**Computed density of states near the Fermi level and maximum atomic spin moment for crystals that contain manganese**

For 13 crystals that contain manganese, the density of states near the Fermi level and maximum atomic spin moment given below were calculated at the WC level using SIESTA 5.4.2. The structures used here are those obtained from an earlier relaxation with PBE. The mean atomic mass requires no calculation beyond the formula and is given for reference.

```
crystal    structure  DOS within 0.2 eV of the Fermi level (states/eV per atom)  max. spin moment of an atom (μB)  mean atomic mass (u)
MnNiTeSe        P3m1                                                        0.5                             3.908                  80.1
MnNi3           Pmmm                                                        1.2                             3.299                  57.8
Mn3Fe2Ni5     P4/mmm                                                        1.0                             3.521                  57.0
Mn2ZnAu       P4/mmm                                                        0.6                             3.753                  93.1
MnNi6Pt       P4/mmm                                                        1.4                             3.389                  75.3
MnCu2SnS4      I-42m                                                        0.1                             4.242                  53.6
MnNi2Sn      Heusler                                                        0.6                             3.743                  72.8
MnZnTeSe        P3m1                                                        0.3                             4.453                  81.7
MnNi2Pt         Pmmm                                                        1.2                             3.440                  91.9
MnCo3           P2/m                                                        1.2                             2.948                  57.9
Mn2O3           R-3c                                                        0.4                             3.776                  31.6
MnFe3           Cmmm                                                        1.0                             2.314                  55.6
MnFePt6       P4/mmm                                                        0.8                             3.969                 160.2
```

The highest density of states near the Fermi level in the table belongs to MnNi6Pt (1.4 states/eV per atom). The lowest belongs to MnCu2SnS4 (0.1 states/eV per atom). Crystals with a higher density of states near the Fermi level tend to have a smaller maximum atomic spin moment. The tendency does not hold for MnNi6Pt and MnFe3. Although MnNi6Pt has a higher density of states near the Fermi level (1.4 states/eV per atom, against 1.0 states/eV per atom for MnFe3), its maximum atomic spin moment of 3.389 μB is larger than the 2.314 μB of MnFe3. The comparison of MnFePt6 with Mn2O3 yields a further exception. Of the two, MnFePt6 has the higher density of states near the Fermi level, 0.8 states/eV per atom as opposed to 0.4 states/eV per atom. Its maximum atomic spin moment, however, is larger: 3.969 μB for MnFePt6 against 3.776 μB for Mn2O3. For the 3 crystals that contain platinum, the density of states near the Fermi level averages 1.1 states/eV per atom. The remaining crystals average 0.7 states/eV per atom.